# Densities of states near the Fermi level, computed for crystals that contain phosphorus

Below you'll find the densities of states near the Fermi level of 20 crystals that contain phosphorus. Everything was calculated in FLEUR MaX-R8.1 at the PBE level. The structures themselves were relaxed beforehand with PBEsol. Just to be clear, the mean atomic mass comes from the formula, not from the calculations.

\begin{tabular}{lrr}
\hline
crystal & mean atomic mass (u) & DOS within 0.2 eV of the Fermi level (states/eV per atom) \\
\hline
AlInSbP (P3m1) & 73.6 & 0.072 \\
BaMgPCl (P4/nmm) & 57.0 & 0.117 \\
In2PN (P3m1) & 68.7 & 0.123 \\
In2BiP (P3m1) & 117.4 & 0.140 \\
Hg2PCl (P3m1) & 116.9 & 0.156 \\
LiPbP (P4\_2/mmc) & 81.7 & 0.196 \\
MgHg2AsP (P3m1) & 106.3 & 0.248 \\
SnP (I4mm) & 74.8 & 0.248 \\
YNi2P2 (I4/mmm) & 53.6 & 0.299 \\
Nb2PC (P6\_3/mmc) & 57.2 & 0.322 \\
TaWMoP3 (P-6) & 92.3 & 0.322 \\
Hg3SbP (Pmm2) & 150.9 & 0.344 \\
TaNbMoP3 (P-6) & 77.1 & 0.424 \\
TaWMoP3 (R3) & 92.3 & 0.484 \\
Au4PIO4 (C2/m) & 101.0 & 0.496 \\
BaIr2P2 (I4/mmm) & 116.7 & 0.507 \\
LiCu4As2P (P4/mmm) & 55.2 & 0.509 \\
W3Mo3B2P2 (Amm2) & 92.3 & 0.547 \\
Ni6As2P (P-6) & 59.2 & 0.652 \\
MoP (rock salt) & 63.5 & 1.199 \\
\hline
\end{tabular}

The highest density of states near the Fermi level in the table belongs to MoP, at 1.199 states/eV per atom, and the lowest to AlInSbP, at 0.072 states/eV per atom. If you try to line up mean atomic mass against density of states near the Fermi level here, no pattern really shows up. The 3 crystals that contain indium have a mean density of states near the Fermi level of 0.112 states/eV per atom, the rest 0.416 states/eV per atom.